This entry collects change in volume per atom, substitution energy and distance to the site's neighbours of 10 point defects in crystals that contain tin. We calculated everything with PET-OMat-S+D3(BJ), using UPET.

```
crystal      crystal structure                      defect  change in volume (%)  substitution energy (eV)  mean distance to neighbours (Å)
Sn3Se5S                   P3m1   I-doped, cell of 36 atoms                 2.731                     -0.03                           3.0632
Zn2GeSnN4                   Pc  Sb-doped, cell of 32 atoms                 2.215                      2.14                           2.0154
MgSnO3                     R-3  Na-doped, cell of 40 atoms                 2.013                      3.63                           2.2829
HfSn3Se6S2                P3m1   P-doped, cell of 36 atoms                -1.373                      2.07                           2.5719
Hf2Sn2Se5S3                 Pm  Te-doped, cell of 24 atoms                 1.939                      0.61                           2.8872
Zn2GeSnO6                   R3  Ga-doped, cell of 40 atoms                -0.673                     -0.25                           1.9385
ZnSnP2                   I-42d   B-doped, cell of 40 atoms                -3.905                      0.73                           2.0305
PtSnS4                   P-3m1   I-doped, cell of 24 atoms                 4.511                      0.61                           2.7155
ZrSnS4                    P3m1   N-doped, cell of 36 atoms                -0.998                      2.84                           2.1965
SnPb2I4Br2                P3m1   S-doped, cell of 36 atoms                -1.687                      1.94                           2.7650
```

The substitution energy runs from -0.25 eV for Ga-doped Zn2GeSnO6 up to 3.63 eV for Na-doped MgSnO3. Knowing the distance to the site's neighbours here doesn't tell you much about the substitution energy.